For 6 crystals of space group I4/mcm that contain selenium, the band gap, maximum zone-centre phonon frequency without LO shift and lattice parameter c were calculated with r2SCAN using VASP, and the table gives the results.

| crystal | band gap (eV) | max. phonon at Γ, no LO shift (cm⁻¹) | c (Å) |
|---|---|---|---|
| TlBiSe2 | 0.47 | 161.46 | 7.457 |
| InTlSe2 | 1.04 | 232.25 | 6.904 |
| InSe | 0.23 | 233.85 | 6.822 |
| GaTlSe2 | 0.85 | 272.61 | 6.456 |
| GaSe | 0.28 | 284.86 | 6.266 |
| AlSe | 0.00 | 429.56 | 6.021 |

The maximum zone-centre phonon frequency without LO shift ranges from 161.46 cm⁻¹ for TlBiSe2 to 429.56 cm⁻¹ for AlSe. The lattice parameter c falls rank for rank as the maximum zone-centre phonon frequency without LO shift rises across the whole table. The maximum zone-centre phonon frequency without LO shift decreases step by step along AlSe 429.56 cm⁻¹, GaSe 284.86 cm⁻¹, InSe 233.85 cm⁻¹, where only one element changes down a group. Averaged over the 3 crystals that contain thallium, the maximum zone-centre phonon frequency without LO shift is 222.11 cm⁻¹, against 316.09 cm⁻¹ for the rest.